**Crystals that contain manganese: mean nearest-neighbour distance and Fermi velocity**

This section treats 17 crystals that contain manganese. The table gives their mean nearest-neighbour distance and Fermi velocity, each computed with r2SCAN in VASP 6.6.1.

| crystal | structure | mean nearest-neighbour distance (Å) | mean Fermi velocity (×10⁵ m/s) |
|---|---|---|---|
| MnNi | P4/mmm | 2.529 | 4.91 |
| VMn3 | Cu3Au type | 2.509 | 3.62 |
| MnCo2 | CdI2 type | 2.408 | 2.99 |
| MnAl2 | fluorite | 2.579 | 7.47 |
| MnAu2Sn | Heusler | 2.895 | 9.92 |
| MnFe | WC type | 2.407 | 3.52 |
| MnFe3 | Pmm2 | 2.388 | 3.11 |
| MnNi2Sn | Heusler | 2.607 | 5.69 |
| MnCoRhGe | F-43m | 2.554 | 6.55 |
| MnCo3 | Cu3Au type | 2.552 | 3.32 |
| Mn2NiCu | R3m | 2.410 | 2.47 |
| ZrVMnOs | F-43m | 2.676 | 3.99 |
| MnHgSi | half-Heusler | 2.703 | 6.61 |
| MnCoPdPt | Pmm2 | 2.668 | 3.73 |
| MnFe2 | CdI2 type | 2.422 | 2.97 |
| MnFe3 | Cu3Au type | 2.624 | 4.17 |
| MnFe3 | C2/m | 2.416 | 2.83 |

Among these crystals, MnAu2Sn has the highest Fermi velocity, 9.92 ×10⁵ m/s, and Mn2NiCu the lowest, 2.47 ×10⁵ m/s. A higher Fermi velocity tends to go with a larger mean nearest-neighbour distance in this table. One exception concerns MnAl2 and ZrVMnOs: MnAl2 has the higher Fermi velocity, 7.47 ×10⁵ m/s compared with 3.99 ×10⁵ m/s, but its mean nearest-neighbour distance, 2.579 Å, is smaller than the 2.676 Å of ZrVMnOs. These calculations leave open whether each of the crystals can actually be made, and some are known only on paper.